For 6 crystals of space group P4/mmm we compute the volume per atom and c-axis Drude plasma energy with PW91, using VASP, and collect the results in the table below.

```
crystal  volume per atom (Å³)  c-axis Drude plasma energy (eV)
PtIr                     15.2                              8.6
HfTaC2                   11.8                              6.8
LiMg                     20.2                              7.0
TiAl2Rh                  15.0                              3.7
TaAl2Rh                  15.4                              4.0
AuPd                     16.6                              5.9
```

Knowing the volume per atom of a crystal in this table tells little about its c-axis Drude plasma energy.